### Computed volume per atom and density for a set of crystals of two elements

Below we give the volume per atom and density for 17 crystals of two elements, as calculated with PBE in VASP. Unlike the other columns, the mean atomic mass is not a calculated result. It follows from the formula alone.

```
crystal,structure,volume per atom (Å³),mean atomic mass (u),density (g/cm³)
ZrIr3,Cu3Au type,15.7,167,17.6
Pt2Te,P4/mmm,21.4,173,13.4
Hf3F,Fm-3m,19.8,139,11.6
TiTa,Cmme,17.8,114,10.7
Mn3Ag,Fm-3m,15.1,68,7.5
Nb2Br,R-3m,20.2,89,7.3
ZrF3,P4/mmm,10.6,37,5.8
Ti3Br,Fm-3m,17.4,56,5.3
FeC3,Cu3Au type,7.4,23,5.2
BaB5,P6/mmm,10.7,32,5.0
Zr2H3,P4/mmm,14.9,37,4.1
Sc3Cu2,Pm-3m,23.8,52,3.7
Ba2Ca,P6/mmm,56.0,105,3.1
Mg3O2,P-3m1,11.9,21,2.9
Na7Ta,P4/mmm,30.2,43,2.3
Be2H3,P4/mmm,7.7,4,0.9
BeH2,Cmme,10.5,4,0.6
```

Of all entries, Ba2Ca shows the largest volume per atom, at 56.0 Å³, while FeC3 shows the smallest volume per atom, at 7.4 Å³. A higher mean atomic mass mostly goes with a larger volume per atom in this set. Compared with Na7Ta, ZrIr3 has a higher mean atomic mass (167 u against 43 u), yet a smaller volume per atom (15.7 Å³ against 30.2 Å³), contrary to the trend. We find a further counterexample in TiTa and Sc3Cu2. With 114 u, TiTa has the higher mean atomic mass, while Sc3Cu2 reaches 52 u. The volume per atom of TiTa, however, is smaller, at 17.8 Å³ compared with 23.8 Å³ for Sc3Cu2.